Mean nearest-neighbour distance, formation energy and density of crystals that contain indium

For 13 crystals that contain indium, the mean nearest-neighbour distance, formation energy and density given below were calculated with r2SCAN, using the unnamed code. The column of mean atomic mass depends only on the formula of each crystal, not on the calculations.

| crystal | structure | mean nearest-neighbour distance (Å) | formation energy (eV/atom) | density (g/cm³) | mean atomic mass (u) |
|---|---|---|---|---|---|
| Ga2In2AsN3 | R3m | 2.0636 | −0.168 | 6.28 | 61 |
| Zr3HfIn4N8 | I4mm | 2.2838 | −0.856 | 8.60 | 64 |
| GaIn6P7 | R3 | 2.4879 | −0.391 | 4.65 | 70 |
| InP | zinc blende | 2.5578 | −0.377 | 4.70 | 73 |
| GaIn5As6 | P3m1 | 2.5956 | −0.374 | 5.49 | 91 |
| InAs | zinc blende | 2.6454 | −0.395 | 5.53 | 95 |
| In6Sb3As2P | Cm | 2.6692 | −0.279 | 5.46 | 103 |
| Ti3In | Pm-3n | 2.6940 | −0.179 | 5.99 | 65 |
| In4Sb3P | P-43m | 2.6975 | −0.239 | 5.44 | 107 |
| AlInPt6 | P4/mmm | 2.7451 | −0.578 | 17.63 | 164 |
| In6Bi2Sb3P | Cm | 2.7609 | −0.174 | 6.02 | 125 |
| Sr3InO | Pm-3m | 2.8168 | −1.462 | 4.64 | 79 |
| InAu2Sn | P-3m1 | 2.8263 | −0.218 | 11.57 | 157 |

Among the crystals listed, the formation energy gives no clear indication of the density.

Such results leave open whether every crystal listed can be synthesized. Several are hypothetical structures.